For 7 crystals of space group P3m1 we calculated the minimum optical phonon frequency, density and maximum zone-centre phonon frequency without LO shift with r2SCAN+rVV10, running VASP, and the results are summarised below.

| crystal | min. optical phonon at Γ (cm⁻¹) | density (g/cm³) | max. phonon at Γ, no LO shift (cm⁻¹) |
|---|---|---|---|
| Al4Se3S | 23.6 | 3.23 | 474 |
| AlGa2SbP2 | 41.8 | 4.25 | 431 |
| TiSiC2 | 206.5 | 3.57 | 751 |
| Hf3Se5S | 17.8 | 7.19 | 307 |
| BAs | 28.8 | 3.84 | 850 |
| HgGeS | 23.7 | 6.74 | 379 |
| AlGa2SbAs2 | 33.8 | 4.94 | 364 |

In most cases a crystal with a higher density has a lower maximum zone-centre phonon frequency without LO shift. One exception is BAs, whose density of 3.84 g/cm³ is higher than the 3.23 g/cm³ of Al4Se3S, whilst its maximum zone-centre phonon frequency without LO shift, 850 cm⁻¹, is higher than 474 cm⁻¹.